Density and mean nearest-neighbour distance of crystals of space group I-4m2

For 10 crystals of space group I-4m2, we calculated the density and mean nearest-neighbour distance. The calculations used PET-OMat-S and were carried out in UPET. No calculation was needed for the mean atomic mass. The chemical formula fixes it. These results say nothing about whether each crystal can be made. Some of them are purely theoretical.

| crystal | mean atomic mass (u) | density (g/cm³) | mean nearest-neighbour distance (Å) |
|---|---|---|---|
| LuFeNiB2C | 53.86 | 8.4 | 1.85 |
| AlGa2PN2 | 37.57 | 4.5 | 2.04 |
| Ti4CN | 36.25 | 4.6 | 2.08 |
| Sc2InN3 | 41.13 | 4.5 | 2.13 |
| Al3Ga2As4N | 53.41 | 4.4 | 2.33 |
| Al3Ga2As4P | 55.11 | 4.0 | 2.46 |
| Ge5Sn | 80.31 | 5.1 | 2.54 |
| Zn2CdTe3 | 104.33 | 5.5 | 2.72 |
| Al2InSb3 | 89.01 | 4.6 | 2.73 |
| InPtSn | 142.87 | 10.4 | 2.81 |

The mean nearest-neighbour distance and the mean atomic mass mostly move together. A larger mean nearest-neighbour distance usually comes with a higher mean atomic mass. Compare Ti4CN with LuFeNiB2C. The mean nearest-neighbour distance is 2.08 Å for Ti4CN and 1.85 Å for LuFeNiB2C. The mean atomic mass is 36.25 u for Ti4CN and 53.86 u for LuFeNiB2C. So Ti4CN has the larger mean nearest-neighbour distance but the lower mean atomic mass. The mean nearest-neighbour distance spans a range from 1.85 Å for LuFeNiB2C to 2.81 Å for InPtSn.